**A table of minimum direct gap and effective hole mass for crystals that contain germanium**

The table below lists the minimum direct gap and effective hole mass of 10 crystals that contain germanium, all calculated with PBE in Quantum ESPRESSO. The crystal structures used here had already been relaxed with PBEsol, which is a different method.

| crystal | minimum direct gap (eV) | hole mass (mₑ) |
|---|---|---|
| Y2SiGeO7 (Cm) | 4.617 | 2.982 |
| Mg2SiGeO6 (R3) | 4.813 | 2.272 |
| ZrGeO4 (P-42_1m) | 2.630 | 1.999 |
| HfSi2GeO8 (Cmm2) | 2.735 | 1.742 |
| ZrGeO4 (Cmmm) | 1.460 | 1.734 |
| Si2GeSnO8 (Immm) | 2.515 | 1.374 |
| TiGeC2 (P3m1) | 1.440 | 1.304 |
| Hf3Ge3N8 (C2) | 1.812 | 0.895 |
| SiGeSn2O6 (R3) | 3.086 | 0.496 |
| Si2Ge (P-3m1) | 1.218 | 0.180 |

Of the crystals in the table, Mg2SiGeO6 has the largest minimum direct gap, at 4.813 eV, and Si2Ge has the smallest, at 1.218 eV. The minimum direct gap and the effective hole mass tend to rise together in this table, although not without exception. Compared with ZrGeO4 (Cmmm), SiGeSn2O6 has the larger minimum direct gap (3.086 eV against 1.460 eV), yet its effective hole mass of 0.496 mₑ is smaller than the 1.734 mₑ of ZrGeO4 (Cmmm). The 7 crystals that contain oxygen have a mean minimum direct gap of 3.122 eV, while the rest have a mean of 1.490 eV. A calculation like this says nothing about whether all of these crystals can be made. Some exist only on paper.